Calculated mean nearest-neighbour distance and formation energy of crystals of space group P4/mmm

For 9 crystals of space group P4/mmm, the mean nearest-neighbour distance and formation energy listed here were obtained from calculations with PET-OMat-S, carried out in UPET 0.3.1.

| crystal | mean nearest-neighbour distance (Å) | formation energy (eV/atom) |
|---|---|---|
| GaSb | 2.79 | 0.123 |
| TaIr | 2.81 | -0.594 |
| TaAl3Ni2 | 2.55 | -0.530 |
| KLaHf2Se6 | 2.80 | -1.346 |
| MnCo7 | 2.47 | 0.041 |
| Li5MoAs2N | 2.22 | -0.525 |
| SrCa2AsBr3 | 3.02 | -1.874 |
| Re6GeSnC2 | 2.23 | 0.514 |
| Zn3Ni | 2.56 | -0.124 |

In general, a larger mean nearest-neighbour distance is accompanied by a lower formation energy, though the relation is not strict. Compare GaSb and Li5MoAs2N: the mean nearest-neighbour distance is larger for GaSb (2.79 Å against 2.22 Å), whereas the formation energy of GaSb is higher (0.123 eV/atom against -0.525 eV/atom). This does not follow the tendency.